The following table contains calculated values of the mean nearest-neighbour distance, band gap and formation energy for 13 crystals that contain sulfur. The calculations were performed in GPAW 26.7.0 with PBEsol. The values of mean atomic mass were taken from the formulas and are not outputs of the calculations.

```
crystal                    mean nearest-neighbour distance (Å)  band gap (eV)  formation energy (eV/atom)  mean atomic mass (u)
BeS (P4_2/mnm)                                          2.0820            3.1                     -1.0499                  20.5
RbHS (P2_1/m)                                           1.9102            3.0                     -0.7954                  39.5
Hf2SN2 (Immm)                                           2.2222            2.0                     -1.7693                  83.4
CsCuS2 (Cmcm)                                           2.5090            0.9                     -0.5982                  65.1
ScFeS3 (cubic perovskite)                               2.3948            0.0                     -0.5114                  39.4
GeS (rock salt)                                         2.6652            0.0                     -0.3009                  52.3
Cd3Se2S (P-3m1)                                         2.7608            0.0                     -0.4908                  87.9
Pd3Pb2S2 (R-3m)                                         2.5051            0.0                     -0.4410                 114.0
WS3 (ReO3 type)                                         2.3198            0.0                     -0.0452                  70.0
La2CuS4 (I4/mmm)                                        2.5315            0.0                     -1.6163                  67.1
CdHg3TeS3 (Pmm2)                                        2.7177            0.0                     -0.1539                 117.2
SnS (zinc blende)                                       2.7746            0.0                     -0.1300                  75.4
GaAuS2 (I-42d)                                          2.3587            0.0                     -0.3770                  82.7
```

Of the crystals in the table, WS3 has the highest formation energy, at -0.0452 eV/atom, and Hf2SN2 has the lowest, at -1.7693 eV/atom. In general, crystals with a higher formation energy have a smaller band gap, although the relation is not strict. This does not hold for CsCuS2 and La2CuS4. The formation energy is -0.5982 eV/atom for CsCuS2 and -1.6163 eV/atom for La2CuS4, whereas the band gap is 0.9 eV for CsCuS2 and 0.0 eV for La2CuS4, so that the band gap of CsCuS2 is larger.